Calculated mean nearest-neighbour distance, maximum atomic spin moment and density of crystals that contain silicon

The following table contains calculated values of mean nearest-neighbour distance, maximum atomic spin moment and density for 7 crystals that contain silicon. The calculations were carried out in VASP with PBE. No calculation is needed for the mean atomic mass, since it follows from the formula of each crystal.

```
crystal      structure  mean nearest-neighbour distance (Å)  mean atomic mass (u)  max. spin moment of an atom (μB)  density (g/cm³)
Fe2SiO4         spinel                               1.7981                    29                              3.58             4.82
MnSi          P6_3/mmc                               2.3104                    42                              2.57             4.03
YMn6Si4Ge2      P6/mmm                               2.4678                    52                              1.99             6.27
HfV3Si3Ge           Pm                               2.4826                    61                              0.58             6.91
Fe6Si3SnPb2       P3m1                               2.4402                    79                              1.35             8.46
Ru3Si            Fm-3m                               2.6086                    83                              1.05            10.06
Ni3W2Si       P6_3/mmc                               2.4690                    95                              0.00            12.88
```

The smallest mean nearest-neighbour distance in this set, 1.7981 Å, belongs to Fe2SiO4, and the largest mean nearest-neighbour distance, 2.6086 Å, belongs to Ru3Si. When the crystals are compared in pairs, the one with the larger mean nearest-neighbour distance usually has the smaller maximum atomic spin moment. The trend does not hold everywhere. Compared with Ni3W2Si, Ru3Si has a larger mean nearest-neighbour distance (2.6086 Å against 2.4690 Å), but its maximum atomic spin moment is larger (1.05 μB against 0.00 μB). Clearly different values of maximum atomic spin moment are obtained for YMn6Si4Ge2 (1.99 μB) and Ni3W2Si (0.00 μB), even though their mean nearest-neighbour distance is nearly the same (2.4678 Å and 2.4690 Å).